Data set: minimum optical phonon frequency and volume per atom of crystals of four elements

For 8 crystals of four elements, we report the minimum optical phonon frequency and volume per atom as obtained from calculations with PET-MAD-S 1.6, run in UPET. The mean atomic mass listed here follows from the formula and is therefore independent of the calculations.

```
crystal            min. optical phonon at Γ (cm⁻¹)  mean atomic mass (u)  volume per atom (Å³)
YScGa2N4 (R3m)                              −117.2                    41                  11.1
TiNbV2Si4 (Pmmm)                              56.5                    44                  13.9
Zr2TiNbSi4 (Pmmm)                           −115.7                    54                  16.7
HfTi2TaN4 (Pmm2)                             148.6                    64                  10.2
InAgAsCl (P3m1)                               24.3                    83                  28.0
LuCuSeS (I4_1md)                            −107.6                    87                  20.1
CdPbTeSe (R3m)                                52.6                   132                  28.7
ScPbBiTe4 (I-4m2)                            −45.2                   139                  34.9
```

The mean atomic masses do not follow the minimum optical phonon frequencies in any clear way across this set. The minimum optical phonon frequency ranges from −117.2 cm⁻¹ for YScGa2N4 up to 148.6 cm⁻¹ for HfTi2TaN4. Wherever a phonon table contains a negative frequency, that value denotes an imaginary mode, and the structure in question is therefore not stable as given.